SIESTA was used to compute the effective electron mass and band gap of 9 crystals of three elements with PW91. The table collects the results. These calculations start from structures that were already relaxed with PBEsol.

```
crystal          electron mass (mₑ)  band gap (eV)
Ag3SbS3 (R3c)                 0.436           0.50
Sr3AsN (Pnma)                 0.140           0.74
AlGaS3 (C2/m)                 0.609           0.81
Ge3SnO8 (R-3)                 0.146           1.04
Si4SnC5 (R3m)                 0.395           1.04
MgNiO2 (R-3m)                 1.884           1.46
Si3SnC4 (Cm)                  0.368           2.03
Mg4ZnO5 (R-3m)                0.359           3.54
LaLuO3 (P2_1/m)               1.397           3.94
```

Knowing the band gap of a crystal in this table tells you little about its effective electron mass. The 4 crystals that contain oxygen have a mean effective electron mass of 0.947 mₑ. The others average 0.390 mₑ.